This section reports the static permittivity, density, band gap and birefringence of 8 crystals that contain indium. The values were calculated with Quantum ESPRESSO, using PBEsol.

```
crystal     structure  static relative permittivity  density (g/cm³)  band gap (eV)  birefringence, extraordinary less ordinary index
GaInB2N4          I-4                            12             6.11            2.7                                             -0.08
ScInO3            R3c                            17             5.70            2.9                                             -0.07
InF3        ReO3 type                             6             4.06            3.9                                              0.00
Cs2NaInCl6      Fm-3m                             9             3.54            3.1                                              0.00
Rb2InAgF6       Fm-3m                            18             4.79            1.6                                              0.00
ScAl2InN4        R-3m                            29             5.56            1.5                                              0.02
Al4InN5          R-3m                            23             5.32            2.8                                              0.05
ScAl2InN4       P-42m                            11             4.49            2.3                                              0.06
```

The lowest static permittivity was calculated for InF3, 6, whereas ScAl2InN4 (R-3m) reaches the highest static permittivity in the set, 29. In general, the static permittivity is lower where the band gap is larger. This does not hold for ScInO3 compared with ScAl2InN4 (P-42m). With a larger band gap, 2.9 eV versus 2.3 eV, ScInO3 nonetheless has a higher static permittivity, 17 versus 11. For the subset of 3 crystals that contain aluminium, the average static permittivity amounts to 21, whereas the other crystals average 12.